## Calculated distance to the site's neighbours, change in volume per atom and density of states near the Fermi level of point defects in crystals that contain silicon

Below are the distance to the site's neighbours, change in volume per atom and density of states near the Fermi level of 6 point defects in crystals that contain silicon, obtained from PBE calculations in VASP.

\begin{tabular}{lrrrrr}
\hline
crystal & crystal structure & defect & mean distance to neighbours (Å) & change in volume (\%) & DOS within 0.4 eV of the Fermi level (states/eV per atom) \\
\hline
Si3GeSnC3 & Cm & 16.7\% P & 1.87 & -0.135 & 0.1 \\
Si5Ge3SnC3 & P3m1 & 20\% Al & 1.99 & -0.049 & 0.2 \\
NiSi2 & fluorite & 12.5\% Co & 2.32 & -1.077 & 0.3 \\
Ta2Si & I4/mcm & Ga-doped, cell of 24 atoms & 2.65 & 0.633 & 0.6 \\
TiSi2 & Fddd & 25\% Hf & 2.76 & 3.827 & 0.4 \\
HfNi2Si2 & I4/mmm & Sc-doped, cell of 25 atoms & 2.99 & 0.448 & 0.6 \\
\hline
\end{tabular}

Ordered by change in volume per atom, the crystals fall roughly into the same order of distance to the site's neighbours. Si3GeSnC3 with 16.7% P is an exception: its change in volume per atom is larger than that of NiSi2 with 12.5% Co (−0.135 % against −1.077 %), yet its distance to the site's neighbours is smaller (1.87 Å against 2.32 Å). TiSi2 with 25% Hf has the largest change in volume per atom in the table, at 3.827 %, and NiSi2 with 12.5% Co the smallest, at −1.077 %.